Here are 8 crystals that contain silicon, with their formation energies as calculated with RPA@r2SCAN using VASP 6.6.1. Before these calculations, the crystal structures had been relaxed with r2SCAN. The mean atomic mass is not a result of the calculations. It follows directly from the chemical formula.

| crystal | structure | mean atomic mass (u) | formation energy (eV/atom) |
|---|---|---|---|
| CuSi | CsCl type | 45.8 | 0.4223 |
| Si2BP | I-42d | 24.5 | -0.2166 |
| ZrWSiC | R3m | 78.8 | -0.3212 |
| AlIn2Si3C3N3 | P31m | 34.9 | -0.4195 |
| CuSiP2 | I-42d | 38.4 | -0.1002 |
| CdSiP2 | I-42d | 50.6 | -0.2646 |
| VWSi2C4 | P3m1 | 42.4 | 0.0983 |
| RuSiO4 | Cmmm | 32.2 | -1.8538 |

In this table, mean atomic mass and formation energy show no clear relation to each other. CuSi tops the list for formation energy with 0.4223 eV/atom, while RuSiO4 comes last with -1.8538 eV/atom.